Crystals of four elements: band gaps

Listed are 17 crystals of four elements with their band gaps, as calculated with GLLB-SC in GPAW. Structural relaxation preceded the calculations and was done with PBEsol. The mean atomic mass follows directly from the composition and is not a result of the calculations.

```
crystal     structure  band gap (eV)  mean atomic mass (u)
LiGeBO4           I-4          7.864                 22.05
YScAl2O6          R32          7.031                 28.38
ZnAl4SnO8        C2/m          1.666                 30.00
TiMoN2O2         C2/m          2.964                 33.97
Zn2AlGa3O8       R-3m          5.112                 35.35
ZrHfTi2O8         I-4          5.548                 41.12
Al2GaAs2P        P3m1          2.260                 50.75
ZrHfTi2S8          Pm          1.186                 51.83
Sr2TaGaO6       Fm-3m          6.626                 52.19
Al2InAs2P        P3m1          1.831                 58.27
Li2CdSiSe4        I-4          4.248                 58.78
AlGaSbP          Pmm2          0.678                 62.36
Zn4Te2SeS       P-42m          1.826                 78.47
MgCdTeSe         P3m1          1.811                 85.82
TaGaPb2N4        P4mm          1.432                 90.14
SnPb2TeSe2       I4mm          0.450                136.44
Pb4Te2SeS        C2/m          1.094                149.38
```

Crystals with a larger band gap generally have a lower mean atomic mass. Although the band gap of Sr2TaGaO6 is larger than that of ZnAl4SnO8 (6.626 eV against 1.666 eV), its mean atomic mass is higher (52.19 u against 30.00 u). LiGeBO4 has the largest band gap in the table, at 7.864 eV, and SnPb2TeSe2 the smallest, at 0.450 eV.

The calculations do not establish whether all of these crystals can be made, and some of them exist only on paper.